## Point defects in crystals that contain selenium: density of states near the Fermi level and distance to the site's neighbours

Below are the density of states near the Fermi level and distance to the site's neighbours of 10 point defects in crystals that contain selenium. They were calculated with r2SCAN. The program was VASP.

\begin{tabular}{lrrrr}
\hline
crystal & crystal structure & defect & DOS within 0.4 eV of the Fermi level (states/eV per atom) & mean distance to neighbours (Å) \\
\hline
TiSe2 & – & 14.3\% Sc, sheet & 0.2 & 2.6705 \\
Se & Pm-3m & I-doped, cell of 64 atoms & 0.5 & 3.0437 \\
KCu4Se3 & P4/mmm & Hf-doped, cell of 32 atoms & 0.2 & 3.0299 \\
Cd4TeSe3 & P4/mmm & Cl-doped, cell of 32 atoms & 0.1 & 2.9328 \\
GaIn2Te2Se & P3m1 & Zn-doped, cell of 24 atoms & 0.4 & 2.8509 \\
Hf2TeSe2S & – & 8.33\% Nb, sheet & 0.2 & 2.6569 \\
ZrSnSe2S2 & – & 25\% Al, sheet & 0.3 & 2.5259 \\
PdTeSe & P3m1 & 25\% P & 0.4 & 2.5204 \\
ZrPt2Te3Se3 & – & 11.1\% Sb, sheet & 0.2 & 2.7863 \\
NbSe2 & – & 12.5\% As, sheet & 0.7 & 2.5607 \\
\hline
\end{tabular}

Sorting these crystals by density of states near the Fermi level gives no clear pattern in the distance to the site's neighbours.